**Calculated band gaps of crystals of three elements**

This table holds calculated band gaps for 8 crystals of three elements. The calculations used SCAN as implemented in GPAW. Structures: relaxed with PBE before these calculations. The column of mean atomic mass comes from the chemical formula alone.

```json
[
  {"crystal": "LiInTe2 (I-42d)", "band gap (eV)": 1.693, "mean atomic mass (u)": 94.2},
  {"crystal": "GaIn2P3 (P3m1)", "band gap (eV)": 0.717, "mean atomic mass (u)": 65.4},
  {"crystal": "PdPtGe2 (Pmn2_1)", "band gap (eV)": 0.000, "mean atomic mass (u)": 111.7},
  {"crystal": "NbSiC2 (R3m)", "band gap (eV)": 0.000, "mean atomic mass (u)": 36.3},
  {"crystal": "CaGa4O7 (C2/c)", "band gap (eV)": 3.006, "mean atomic mass (u)": 35.9},
  {"crystal": "Al2CoCu (Heusler)", "band gap (eV)": 0.000, "mean atomic mass (u)": 44.1},
  {"crystal": "AlCuO2 (P3m1)", "band gap (eV)": 0.000, "mean atomic mass (u)": 30.6},
  {"crystal": "Al3As2P (Cc)", "band gap (eV)": 1.802, "mean atomic mass (u)": 43.6}
]
```

Across these crystals, the mean atomic mass does not follow the band gap in any clear way.